**Computed defect formation energy and maximum shift of a host atom of yttrium vacancies**

Using MACE and MACE-MPA-0, the defect formation energy and maximum shift of a host atom were calculated for 9 yttrium vacancies. The results are tabulated below.

| crystal | crystal structure | defect | defect formation energy (eV) | max. shift of a host atom (Å) |
|---|---|---|---|---|
| LaY3O6 | P3m1 | Y vacancy (site 2 of 3), cell of 29 atoms | 11.72 | 0.74 |
| Y4AsClO4 | P2/m | Y vacancy (site 2 of 2), cell of 29 atoms | 5.15 | 0.68 |
| Y2O3 | C2/m | Y vacancy (site 2 of 3), cell of 29 atoms | 2.64 | 0.44 |
| YCo3B2 | P6/mmm | Y vacancy, cell of 35 atoms | 3.06 | 0.29 |
| LiYGa4 | P-6m2 | Y vacancy, cell of 35 atoms | 2.54 | 0.20 |
| YCuAs2 | P4/nmm | Y vacancy, cell of 31 atoms | 4.13 | 0.19 |
| Y3Sc4InN8 | Pm | Y vacancy (site 3 of 3), cell of 31 atoms | 7.08 | 0.17 |
| YBi | rock salt | Y vacancy, cell of 31 atoms | 3.51 | 0.07 |
| YNi2Ge2 | I4/mmm | Y vacancy, cell of 24 atoms | 3.88 | 0.06 |

The highest defect formation energy in the table belongs to the Y vacancy in LaY3O6 (11.72 eV), and the lowest to the Y vacancy in LiYGa4 (2.54 eV). No clear relation between the defect formation energy and the maximum shift of a host atom is apparent in this table.

Each defect is neutral, and its energy is stated for atoms exchanged with the pure elements.